**Calculated electron affinity, band gap and ionisation energy of films with (110) faces**

The table lists the electron affinity, band gap and ionisation energy of 9 films with (110) faces, as calculated at the revPBE level with SIESTA. Structural relaxation had been performed with PBEsol before the calculations reported here.

```
crystal,crystal structure,film,electron affinity (eV),band gap (eV),ionisation energy (eV)
HfSiO4(110),I4_1/amd,9.3 Å,3.02,4.608,7.63
BN(110),–,"8 Å, B at the surface",3.97,2.477,6.45
Lu2Si2O7(110),C2/m,10.6 Å,1.94,4.410,6.35
GaP(110),zinc blende,3.8 Å,3.49,1.923,5.42
CdGeP2(110),I-42d,8.1 Å,4.21,0.901,5.12
InAs(110),zinc blende,8.6 Å,3.68,1.083,4.76
InSb(110),zinc blende,9.2 Å,3.47,0.901,4.37
ScInN2(110),P4/mmm,4.6 Å,3.37,0.188,3.55
ScN(110),rock salt,9.5 Å,2.38,0.409,2.79
```

The electron affinity ranges from 1.94 eV for Lu2Si2O7(110) to 4.21 eV for CdGeP2(110). For the crystals listed, the electron affinity does not follow the ionisation energy in any evident way. A pair with closely matching ionisation energies is formed by BN(110) (6.45 eV) and Lu2Si2O7(110) (6.35 eV). Their electron affinities are nevertheless clearly apart, at 3.97 eV and 1.94 eV.